## Degree of spin polarisation near the Fermi level and net spin moment per atom of crystals of space group P-4m2

Values for degree of spin polarisation near the Fermi level and net spin moment per atom of 6 crystals of space group P-4m2 come from LDA calculations run in the unnamed code. Mean atomic masses are from the formulas, not from the runs.

| crystal | degree of spin polarisation (%) | mean atomic mass (u) | net moment per atom (μB) |
|---|---|---|---|
| HfVO4 | 96.97 | 48.90 | 0.17 |
| Cr2SeO | 39.62 | 49.74 | 1.41 |
| V3Fe3Co2 | 11.29 | 54.78 | 0.95 |
| Fe2Co3Ni3 | 29.83 | 58.07 | 1.42 |
| MnTlCuN2 | 36.86 | 70.18 | 0.37 |
| MnCoNi3Pd3 | 61.12 | 76.15 | 0.03 |

- Crystals with a larger net spin moment per atom mostly have a lower degree of spin polarisation near the Fermi level.
- An exception: HfVO4 has a larger net spin moment per atom than MnCoNi3Pd3 (0.17 μB, 0.03 μB), and still its degree of spin polarisation near the Fermi level is higher (96.97 %, 61.12 %).
- The highest degree of spin polarisation near the Fermi level belongs to HfVO4 (96.97 %) and the lowest to V3Fe3Co2 (11.29 %).